Crystals of four elements: degree of spin polarisation near the Fermi level, maximum atomic spin moment and density of states near the Fermi level

This covers 10 crystals of four elements. For each one the table gives degree of spin polarisation near the Fermi level, maximum atomic spin moment and density of states near the Fermi level, calculated with TPSS in VASP. All crystal structures come from an earlier relaxation with PBEsol.

| crystal | structure | degree of spin polarisation (%) | max. spin moment of an atom (μB) | DOS within 0.2 eV of the Fermi level (states/eV per atom) |
|---|---|---|---|---|
| CaCr2AsP | I4mm | 23.23 | 1.49 | 0.851 |
| Cs2NaCoF6 | Fm-3m | 100.00 | 3.10 | 0.757 |
| Al4CoCu2Ir | P4mm | 14.89 | 0.70 | 0.236 |
| MnFeNi3Ir3 | P-4m2 | 12.90 | 2.81 | 1.008 |
| VCuSeO | Pmm2 | 65.43 | 1.74 | 0.525 |
| CaMn2AsP | I4mm | 22.81 | 1.68 | 0.490 |
| Fe2Ni2PdPt3 | Pmmm | 54.35 | 3.17 | 0.807 |
| MnFeNi3Pd3 | P-4m2 | 45.16 | 3.60 | 0.652 |
| SrHfRu2O6 | Fm-3m | 70.45 | 0.65 | 0.642 |
| FeRuBi2O6 | C2/m | 52.96 | 3.14 | 0.476 |

In this set, maximum atomic spin moment and density of states near the Fermi level look unrelated.